Calculated values (revPBE, SIESTA) of the density and lattice parameter a are tabulated for 7 crystals of space group Fd-3m. The mean atomic mass requires no calculation beyond the formula.

| crystal | density (g/cm³) | a (Å) | mean atomic mass (u) |
|---|---|---|---|
| LiAl | 1.7 | 6.40 | 17 |
| Si3N4 | 3.9 | 7.82 | 20 |
| TiO2 | 1.8 | 8.43 | 27 |
| LiRhO2 | 5.8 | 8.64 | 35 |
| NaRhO2 | 5.7 | 9.01 | 39 |
| Hf3N4 | 10.4 | 9.12 | 84 |
| Zr3N4 | 5.6 | 9.20 | 47 |

As a rule, the mean atomic mass rises with the lattice parameter a in this table. An exception is Zr3N4: its lattice parameter a is larger than that of Hf3N4 (9.20 Å against 9.12 Å), yet its mean atomic mass is lower (47 u against 84 u).

The lattice parameter a of Hf3N4 (9.12 Å) is close to that of Zr3N4 (9.20 Å). Their mean atomic masses, 84 u and 47 u, differ clearly. The largest lattice parameter a in the table is found for Zr3N4 (9.20 Å), the smallest for LiAl (6.40 Å).